Calculated density and volume per atom of elemental crystals

This table holds calculated density and volume per atom for 10 elemental crystals. The calculations used LDA-PW92 as implemented in ABACUS 3.10.1. LDA-PW92 usually gives volumes slightly smaller than measured, and so densities slightly too high.

```
crystal,density (g/cm³),volume per atom (Å³)
Au (fcc),19.77,16.5
Ta (bcc),17.68,17.0
Pb (fcc),11.73,29.3
Nb (bcc),9.02,17.1
Fe (bcc),8.90,10.4
I (Fmmm),5.98,35.2
Ti (bcc),5.01,15.9
C (diamond),3.61,5.5
P (Cmce),2.99,17.2
Na (bcc),1.15,33.3
```

C sits at the bottom in volume per atom with 5.5 Å³. I sits at the top with 35.2 Å³. Across these crystals, the density does not follow the volume per atom in any clear way. Mean atomic mass in u, divided by volume per atom in Å³, multiplied by 1.6605, gives the density in g/cm³. The volume per atom of Ta and of Nb is almost equal, 17.0 Å³ against 17.1 Å³. The density is not: 17.68 g/cm³ against 9.02 g/cm³.